### Calculated minimum optical phonon frequency, elastic constant C44 and Young's modulus for crystals of space group I-4m2 that contain silicon

This table covers 8 crystals of space group I-4m2 that contain silicon. It shows minimum optical phonon frequency, elastic constant C44 and Young's modulus. Each value is a SevenNet-0 result from SevenNet.

| crystal | min. optical phonon at Γ (cm⁻¹) | C44 (GPa) | Young's modulus (GPa) |
|---|---|---|---|
| Hf2SiGeO8 | 109.69 | 80 | 234.3 |
| ZrNbSi2O8 | 125.74 | 76 | 200.7 |
| Zr2SiGeO8 | 122.69 | 72 | 213.7 |
| LuTaSiGeO8 | 106.45 | 62 | 207.4 |
| LuMnCoSi2 | 127.41 | 61 | 142.6 |
| HfCoNiSi2 | 100.07 | 46 | 122.0 |
| Ti2SiGeO8 | 83.18 | 40 | 178.2 |
| TaSi4Ge5 | 27.54 | 10 | 46.0 |

The highest elastic constant C44 belongs to Hf2SiGeO8 (80 GPa). The lowest elastic constant C44 belongs to TaSi4Ge5 (10 GPa). Crystals with a higher Young's modulus mostly have a higher elastic constant C44 as well. The trend is not strict. One exception is Zr2SiGeO8 compared with ZrNbSi2O8. The Young's modulus of Zr2SiGeO8 is higher (213.7 GPa against 200.7 GPa). Its elastic constant C44, 72 GPa, is still lower than the 76 GPa of ZrNbSi2O8. A mean elastic constant C44 of 66 GPa holds for the 5 crystals that contain oxygen. The remaining crystals average 39 GPa. Consider the series Ti2SiGeO8 40 GPa, Zr2SiGeO8 72 GPa, Hf2SiGeO8 80 GPa. One element moves down a group, and the elastic constant C44 increases each time. Whether each crystal can be made is a separate question. Calculations like these leave it open. Some of the crystals exist only on paper.